## The mean nearest-neighbour distance and elastic constant C44 of crystals that contain barium

For 7 crystals that contain barium, the mean nearest-neighbour distance and elastic constant C44 come from calculations with SevenNet-l3i5 in SevenNet. The table collects them.

```
crystal    structure  mean nearest-neighbour distance (Å)  C44 (GPa)
Ba2TiNbO6     P4/mmm                                 2.20       82.8
BaSrNb2O6     P4/mmm                                 2.22       53.1
BaCa2F6        P-3m1                                 2.39       36.1
BaTiS3          P3m1                                 2.62       27.5
BaTiSe3         P3m1                                 2.76       22.6
BaSc4Si3      P4/mmm                                 2.87       28.1
BaTiTe3         P3m1                                 3.00        1.5
```

BaTiTe3 has the largest mean nearest-neighbour distance in the table, 3.00 Å. Ba2TiNbO6 has the smallest, 2.20 Å. Crystals with a larger mean nearest-neighbour distance mostly have a lower elastic constant C44. BaSc4Si3 and BaTiS3 break the tendency. With 2.87 Å, BaSc4Si3 has a larger mean nearest-neighbour distance than BaTiS3, which has 2.62 Å. Yet the elastic constant C44 of BaSc4Si3, 28.1 GPa, is higher than that of BaTiS3, 27.5 GPa. Consider the series BaTiS3 2.62 Å, BaTiSe3 2.76 Å, BaTiTe3 3.00 Å. One element moves down its group, and the mean nearest-neighbour distance goes up each time.